Recorded below are the electron affinity, ionisation energy and minimum direct gap of 10 sheets that contain gallium. Every value was calculated with HSE06@PBE using GPAW 26.7.0. No relaxation was performed at this stage. The structures had already been relaxed with PBE+D3(BJ).

| crystal | form | electron affinity (eV) | ionisation energy (eV) | minimum direct gap (eV) |
|---|---|---|---|---|
| LiGaCl4 | 2 layers | 4.2 | 8.730 | 4.6 |
| GaTeCl | 3 layers | 4.1 | 6.966 | 3.0 |
| GaTe | 3 layers | 3.9 | 4.915 | 1.6 |
| GaIn3Se3S | 2 layers | 4.3 | 6.080 | 1.8 |
| Ga3In3Te2Se4 | single layer | 3.8 | 5.946 | 2.2 |
| GaSe | parallel, Se over Ga | 3.6 | 5.871 | 2.3 |
| GaAgBr4 | 2 layers | 4.6 | 6.989 | 2.4 |
| GaIn2Se2S | single layer | 4.2 | 6.487 | 2.4 |
| Ga4TeSe2S | 2 layers | 3.6 | 5.635 | 2.1 |
| Ga3SeS2 | 2 layers | 3.6 | 6.179 | 2.6 |

- The minimum direct gap and the ionisation energy broadly go together: crystals whose minimum direct gap is larger mostly have a higher ionisation energy.
- A departure from this is found for GaSe and GaIn3Se3S. Although the minimum direct gap of GaSe is larger (2.3 eV versus 1.8 eV), its ionisation energy is lower (5.871 eV versus 6.080 eV).
- The minimum direct gap ranges from 1.6 eV for GaTe to 4.6 eV for LiGaCl4.